For 7 crystals of three elements we calculated the effective electron mass and minimum direct gap with optB86b-vdW in VASP, and the results are gathered in the table below. The geometries were taken from an earlier relaxation with rVV10.

<table>
<tr><th>crystal</th><th>structure</th><th>electron mass (mₑ)</th><th>minimum direct gap (eV)</th></tr>
<tr><td>AlB3N4</td><td>Amm2</td><td>0.9</td><td>2.73</td></tr>
<tr><td>Sc2Ge2Te5</td><td>P-3m1</td><td>0.5</td><td>0.85</td></tr>
<tr><td>GeSnS4</td><td>P-3m1</td><td>0.4</td><td>1.01</td></tr>
<tr><td>PTeS2</td><td>P1</td><td>0.4</td><td>0.89</td></tr>
<tr><td>BiTeS2</td><td>C2</td><td>0.3</td><td>0.61</td></tr>
<tr><td>AlB3P4</td><td>Amm2</td><td>0.3</td><td>0.73</td></tr>
<tr><td>AlB3As4</td><td>Amm2</td><td>0.3</td><td>0.64</td></tr>
</table>

AlB3N4 shows the largest minimum direct gap in this set, 2.73 eV, and BiTeS2 the smallest, 0.61 eV. There is a general tendency for the effective electron mass to be larger in crystals whose minimum direct gap is larger, with some exceptions. One exception to this is GeSnS4, which has a larger minimum direct gap than Sc2Ge2Te5 (1.01 eV against 0.85 eV), yet its effective electron mass of 0.4 mₑ is smaller than the 0.5 mₑ of Sc2Ge2Te5. A clean trend appears in the series AlB3N4 2.73 eV, AlB3P4 0.73 eV, AlB3As4 0.64 eV: as one element is exchanged for the next one down its group, the minimum direct gap goes down at each step.